This page gives calculated ionisation energy, electron affinity and minimum direct gap for 6 films that contain cadmium. The calculations were done in Quantum ESPRESSO 7.5 at the LDA level. Before these calculations, all structures were relaxed with r2SCAN.

```
crystal         crystal structure    film  ionisation energy (eV)  electron affinity (eV)  minimum direct gap (eV)
HgCdTe2(11-20)               P3m1   4.6 Å                   5.592                   3.800                     1.79
Cd2TeSe(100)               Pmn2_1   8.9 Å                   5.684                   4.460                     1.22
Cd2TeS(11-20)                 R3m   8.7 Å                   5.741                   4.478                     1.26
CdSe(110)             zinc blende  10.8 Å                   5.853                   4.814                     1.04
CdHgS2(11-20)                 R3m   8.3 Å                   5.997                   4.985                     1.01
ZnCdO2(11-20)                 R3m   6.9 Å                   6.052                   5.213                     0.84
```

In terms of electron affinity, HgCdTe2(11-20) sits at the low end with 3.800 eV and ZnCdO2(11-20) at the high end with 5.213 eV. If you sort the table by electron affinity, you get the same order as sorting by ionisation energy, all the way through.